We compute the band gaps of 8 crystals of space group C2/m with PBE, using VASP, and collect the results in the table below. A preceding relaxation with LDA provides the crystal structures used here. We obtain the mean atomic mass from the chemical formula, not from the calculations.

| crystal | mean atomic mass (u) | band gap (eV) |
|---|---|---|
| MgV2O6 | 24.69 | 2.57 |
| ZrSiGe2O8 | 32.71 | 2.54 |
| SiGe2SnO8 | 35.00 | 2.25 |
| Sc2AlGa3N6 | 34.18 | 2.12 |
| W3Si4Ge2 | 89.90 | 0.00 |
| Ta3Nb2 | 145.73 | 0.00 |
| RuWSi4 | 66.21 | 0.00 |
| ZrTiSi4 | 41.91 | 0.00 |

A higher mean atomic mass mostly goes with a smaller band gap in this set. Compared with Sc2AlGa3N6, SiGe2SnO8 has a higher mean atomic mass (35.00 u against 34.18 u), yet a larger band gap (2.25 eV against 2.12 eV), contrary to the trend.